The 13 point defects in crystals that contain scandium in the table below were calculated with PET-OMAD-S in UPET 0.3.1, and for each we give the distance to the site's neighbours and change in volume per atom.

| crystal | crystal structure | defect | mean distance to neighbours (Å) | change in volume (%) |
|---|---|---|---|---|
| ScTaO4 | Pnc2 | Hf-doped, cell of 24 atoms | 2.08 | 0.532 |
| ScAlN2 | R-3m | Ga-doped, cell of 28 atoms | 2.13 | 0.810 |
| Sc3AlIn2N6 | C2/m | 16.7% C | 2.25 | 2.138 |
| Sc4Ga2InN7 | I4mm | 14.3% O | 2.31 | 1.286 |
| Sc3InN4 | P2/c | 8.33% Ca | 2.33 | 1.649 |
| YSc2In2N5 | R-3m | 6.67% C | 2.34 | 0.830 |
| Y3Sc4N7 | C2/m | 8.33% Ca | 2.42 | 1.316 |
| Sc2PCl3 | P4/mmm | 8.33% S | 2.50 | 0.338 |
| Sc5N4 | R-3m | 25% P | 2.53 | 11.587 |
| Sc2PBr3 | P4/mmm | S-doped, cell of 24 atoms | 2.70 | −0.411 |
| Sc4Zn2CuIr | R-3m | Ca-doped, cell of 32 atoms | 2.92 | 1.248 |
| MgSc6CdC2 | Fm-3m | Sn-doped, cell of 40 atoms | 3.17 | −0.553 |
| ScAgSn | P-62m | 11.1% Pb | 3.18 | 2.358 |

In this table, the distance to the site's neighbours shows no clear dependence on the change in volume per atom.